Table of Young's modulus, minimum optical phonon frequency and maximum zone-centre phonon frequency without LO shift for crystals that contain magnesium

PBE calculations in VASP 6.6.1 give the Young's modulus, minimum optical phonon frequency and maximum zone-centre phonon frequency without LO shift of the 9 crystals that contain magnesium listed here.

```
crystal   structure  Young's modulus (GPa)  min. optical phonon at Γ (cm⁻¹)  max. phonon at Γ, no LO shift (cm⁻¹)
MgNi3C        Pm-3m                 156.71                            139.1                                   568
Ba2MgWO6      Fm-3m                 181.82                            112.5                                   780
Mg3N2O8      P2_1/c                 104.83                            111.5                                  1004
Mg2SeS        P-4m2                  48.15                            103.3                                   320
MgZnO2       Pmc2_1                 118.69                            101.4                                   531
NaMgSb       P4/nmm                  39.38                             75.8                                   274
MgCdPCl        Pmm2                  34.34                             53.0                                   385
SrMgTe4      P2_1/c                  31.00                             20.1                                   208
Mg5ZnSe6       Cmmm                 100.56                            -36.9                                   211
```

Crystals with a higher maximum zone-centre phonon frequency without LO shift mostly have a higher Young's modulus as well. Compare MgCdPCl with Mg5ZnSe6: maximum zone-centre phonon frequency without LO shift 385 cm⁻¹ against 211 cm⁻¹, Young's modulus 34.34 GPa against 100.56 GPa. The maximum zone-centre phonon frequency without LO shift of MgCdPCl is higher, and still its Young's modulus is lower. Mg3N2O8 is a further exception: its maximum zone-centre phonon frequency without LO shift is higher than that of MgNi3C (1004 cm⁻¹ against 568 cm⁻¹), yet its Young's modulus is lower (104.83 GPa against 156.71 GPa). Of all entries, Ba2MgWO6 has the highest Young's modulus (181.82 GPa) and SrMgTe4 the lowest (31.00 GPa). In this table a negative frequency stands for an imaginary one, which means the structure is not stable in this form.